# Mean nearest-neighbour distances calculated for crystals of space group P3m1

For 7 crystals of space group P3m1 we calculated the mean nearest-neighbour distances with MACE-MPA-0, using MACE. The results are collected in the table below. The column for mean atomic mass requires no calculation, since it is fixed by the formula of each crystal.

```json
[
  {"crystal": "ScBiO3", "mean nearest-neighbour distance (Å)": 2.21, "mean atomic mass (u)": 60.39},
  {"crystal": "MgCd2Sn3O6", "mean nearest-neighbour distance (Å)": 2.20, "mean atomic mass (u)": 58.44},
  {"crystal": "HfNb4VN6", "mean nearest-neighbour distance (Å)": 2.18, "mean atomic mass (u)": 57.09},
  {"crystal": "GaAl3N4", "mean nearest-neighbour distance (Å)": 1.91, "mean atomic mass (u)": 25.84},
  {"crystal": "Al2InBN4", "mean nearest-neighbour distance (Å)": 1.81, "mean atomic mass (u)": 29.45},
  {"crystal": "ZnBeO2", "mean nearest-neighbour distance (Å)": 1.73, "mean atomic mass (u)": 26.60},
  {"crystal": "TiSi3O8", "mean nearest-neighbour distance (Å)": 1.63, "mean atomic mass (u)": 21.68}
]
```

A larger mean nearest-neighbour distance is, on the whole, accompanied by a higher mean atomic mass. GaAl3N4 and Al2InBN4 depart from this pattern: with 1.91 Å against 1.81 Å, GaAl3N4 has the larger mean nearest-neighbour distance, yet its mean atomic mass of 25.84 u is lower than the 29.45 u found for Al2InBN4. The largest mean nearest-neighbour distance in the table is that of ScBiO3 (2.21 Å), and the smallest is that of TiSi3O8 (1.63 Å).